# Calculated density and volume per atom of crystals that contain tin

For 7 crystals that contain tin, the density and volume per atom were calculated with PET-OMat-S+D3(BJ) using UPET 0.3.1. The results are given in the table. Unlike the other columns, the mean atomic mass was derived from the formula.

| crystal | density (g/cm³) | volume per atom (Å³) | mean atomic mass (u) |
|---|---|---|---|
| SnPbI4 (P2/m) | 5.615 | 41.08 | 138.9 |
| Sn2AsPCl2 (Pm) | 3.931 | 29.16 | 69.0 |
| GeSnSb4Se8 (Cm) | 5.940 | 26.16 | 93.6 |
| SnSe2 (CdI2 type) | 5.954 | 25.72 | 92.2 |
| ZrSn2Se2S4 (P3m1) | 4.880 | 23.25 | 68.3 |
| Sn3SeS5 (P3m1) | 4.737 | 23.19 | 66.2 |
| SnH9C3Cl (P2_1/m) | 2.028 | 11.66 | 14.2 |

Crystals with a higher mean atomic mass tend to have a larger volume per atom, although not without exception. GeSnSb4Se8 and Sn2AsPCl2 do not follow this trend. GeSnSb4Se8 has the higher mean atomic mass (93.6 u against 69.0 u), but its volume per atom is smaller (26.16 Å³ against 29.16 Å³). The volume per atom ranges from 11.66 Å³ for SnH9C3Cl to 41.08 Å³ for SnPbI4.